We begin with a table of 6 point defects in crystals that contain germanium, giving the substitution energy and maximum atomic spin moment of each as calculated with PBE in the program VASP.

```
crystal     crystal structure                      defect  substitution energy (eV)  max. spin moment of an atom (μB)
Hf2SiGeO8                 I-4  In-doped, cell of 24 atoms                      8.07                             0.084
Mg2TiGeO6                  R3  Bi-doped, cell of 40 atoms                      5.84                             0.161
Co3RuSi3Ge                 R3  Pd-doped, cell of 32 atoms                      0.37                             0.268
GeSn3O8                  Immm   P-doped, cell of 24 atoms                      5.60                             0.348
Zr2SiGeO8                 I-4  Ta-doped, cell of 24 atoms                      3.43                             0.695
VGe3                    Pm-3n  Al-doped, cell of 32 atoms                     -0.59                             1.560
```

The largest maximum atomic spin moment in the table belongs to Al-doped VGe3, at 1.560 μB, and the smallest to In-doped Hf2SiGeO8, at 0.084 μB. The maximum atomic spin moment and the substitution energy broadly move in opposite directions: the crystals with a larger maximum atomic spin moment are, for the most part, those with a lower substitution energy. This does not hold for every pair. Although the maximum atomic spin moment of P-doped GeSn3O8 (0.348 μB) is larger than that of Pd-doped Co3RuSi3Ge (0.268 μB), the substitution energy of P-doped GeSn3O8 is higher: 5.60 eV against 0.37 eV. The defects considered carry no charge, and the energies assume that atoms are exchanged with the pure elements.